All values below come from PBEsol calculations in GPAW 26.7.0 and give the density of states near the Fermi level and mean nearest-neighbour distance of 7 crystals of space group Fd-3m.

| crystal | DOS within 0.2 eV of the Fermi level (states/eV per atom) | mean nearest-neighbour distance (Å) |
|---|---|---|
| LiTl | 0.30 | 3.020 |
| NaTl | 0.32 | 3.225 |
| AlCu | 0.41 | 2.598 |
| AlAg | 0.46 | 2.790 |
| AlAu | 0.53 | 2.805 |
| SiSe2 | 0.91 | 2.297 |
| Co | 1.19 | 2.405 |

Of all entries, Co has the highest density of states near the Fermi level, 1.19 states/eV per atom, and LiTl the lowest, 0.30 states/eV per atom. Across the table, mean nearest-neighbour distances and densities of states near the Fermi level mostly move in opposite directions.

Compare AlAu with AlCu: the mean nearest-neighbour distance of AlAu is larger at 2.805 Å (against 2.598 Å), but its density of states near the Fermi level of 0.53 states/eV per atom is higher than the 0.41 states/eV per atom of AlCu. Down one group, the density of states near the Fermi level rises at each step: AlCu 0.41 states/eV per atom, AlAg 0.46 states/eV per atom, AlAu 0.53 states/eV per atom.